### Computed effective electron mass and electronic permittivity for crystals that contain potassium

Here we look at 10 crystals that contain potassium. For each one, the effective electron mass and electronic permittivity were computed with PBEsol, using Quantum ESPRESSO, and the results are collected in the table. Keep in mind that such calculations cannot show whether every one of these crystals can be made, and some are known only on paper.

\begin{tabular}{lrr}
\hline
crystal & electron mass (mₑ) & electronic relative permittivity \\
\hline
KYMgN2 (P-4m2) & 0.3 & 4.90 \\
KLi3I4 (Pm-3m) & 0.3 & 3.78 \\
RbKAl2F8 (Cmmm) & 0.5 & 2.06 \\
K2SnCl6 (Fm-3m) & 0.4 & 2.98 \\
CsKHfF6 (P3m1) & 0.5 & 2.23 \\
K2O (antifluorite) & 0.4 & 3.19 \\
KCdF3 (cubic perovskite) & 0.4 & 2.36 \\
K3LiBr4 (Pm-3m) & 0.4 & 2.77 \\
KSbF6 (Fm-3m) & 1.1 & 1.67 \\
KNa3I4 (Pm-3m) & 0.3 & 3.33 \\
\hline
\end{tabular}

Sort the rows by electronic permittivity and the effective electron mass mostly drops as you go, so a higher electronic permittivity usually means a smaller effective electron mass. Splitting the table helps here. Crystals that contain fluorine, 4 in all, average 2.08 in electronic permittivity, and the rest average 3.49. The highest electronic permittivity belongs to KYMgN2 (4.90), the lowest to KSbF6 (1.67).